### Calculated defect formation energy and maximum shift of a host atom of point defects in crystals that contain silicon

Calculations with SevenNet at the SevenNet-l3i5+D3(BJ) level have now been completed for 9 point defects in crystals that contain silicon, and the table gives their defect formation energy and maximum shift of a host atom.

| crystal | crystal structure | defect | defect formation energy (eV) | max. shift of a host atom (Å) |
|---|---|---|---|---|
| Si2GeO6 | C2 | Si interstitial, cell of 37 atoms | 1.635 | 2.00 |
| SiSnSe2S2 | Pm | S vacancy (next to 1 Si and 2 Sn), cell of 23 atoms | 1.030 | 0.84 |
| Si5SnC6 | P31m | C vacancy (site 3 of 3), cell of 35 atoms | 1.641 | 0.46 |
| Si3SnC4 | P3m1 | Sn vacancy, cell of 31 atoms | 3.805 | 0.31 |
| Mg2TiSiO6 | Cm | O vacancy (next to 1 Si), cell of 29 atoms | 6.140 | 0.30 |
| SiSn3O8 | Cmmm | H interstitial, cell of 25 atoms | 0.781 | 0.28 |
| Hf3Si3N8 | R3 | N vacancy (next to 2 Si), cell of 27 atoms | 4.428 | 0.22 |
| SiC | I-4m2 | C-on-Si antisite, +1% biaxial strain in the (001) plane, cell of 32 atoms | 4.983 | 0.18 |
| CaLi2SiO4 | I-42m | Ca vacancy, cell of 31 atoms | 9.359 | 0.16 |

For defect formation energy, the range runs from 0.781 eV for the H interstitial in SiSn3O8 up to 9.359 eV for the Ca vacancy in CaLi2SiO4. Where the defect formation energy is higher, the maximum shift of a host atom is usually smaller. Against this trend, the C vacancy in Si5SnC6 has a higher defect formation energy than the H interstitial in SiSn3O8 (1.641 eV and 0.781 eV), but its maximum shift of a host atom of 0.46 Å is larger than the 0.28 Å of the H interstitial in SiSn3O8. Close in defect formation energy, at 1.635 eV and 1.641 eV, the Si interstitial in Si2GeO6 and the C vacancy in Si5SnC6 still lie well apart in maximum shift of a host atom, with 2.00 Å and 0.46 Å.